Films with (11-20) faces: ionisation energy and minimum direct gap

All ionisation energy and minimum direct gap values in the following table come from HSE06 calculations in the unnamed code. The table covers 13 films with (11-20) faces. For the structures themselves I relied on a prior relaxation with PBEsol.

| crystal | crystal structure | film | ionisation energy (eV) | minimum direct gap (eV) |
|---|---|---|---|---|
| Al2GaSb3(11-20) | P3m1 | 6.5 Å | 5.15 | 0.782 |
| SrCdSnH2(11-20) | P3m1 | 7.1 Å | 4.60 | 1.110 |
| AlInSbAs(11-20) | P3m1 | 13.0 Å | 5.29 | 1.442 |
| K2ZnCdBi2(11-20) | P-6m2 | 4.8 Å | 3.90 | 1.502 |
| Y2ScGaN4(11-20) | R3m | 8.2 Å | 3.54 | 1.673 |
| Hg2TeSe(11-20) | P3m1 | 6.7 Å | 5.73 | 1.749 |
| B2PN(11-20) | P3m1 | 7.2 Å | 5.31 | 1.974 |
| MgPbO3(11-20) | R3c | 10.8 Å | 7.97 | 2.066 |
| CdPbSeS(11-20) | R3m | 4.2 Å | 5.65 | 2.509 |
| ZnHgSeS(11-20) | P3m1 | 4.0 Å | 6.42 | 2.935 |
| Mg2ZnO3(11-20) | P-3m1 | 9.0 Å | 5.61 | 2.946 |
| MgZnSe2(11-20) | R3m | 6.1 Å | 6.42 | 3.290 |
| LiCuBrCl(11-20) | P3m1 | 7.8 Å | 6.49 | 4.112 |

On the whole, ionisation energy rises with minimum direct gap in this table, though not in every case. There are exceptions, such as Y2ScGaN4(11-20) and Al2GaSb3(11-20): Y2ScGaN4(11-20) has the larger minimum direct gap (1.673 eV against 0.782 eV), yet its ionisation energy is lower (3.54 eV against 5.15 eV). Averaged over the 3 crystals that contain magnesium, the ionisation energy is 6.67 eV, against 5.21 eV for the rest.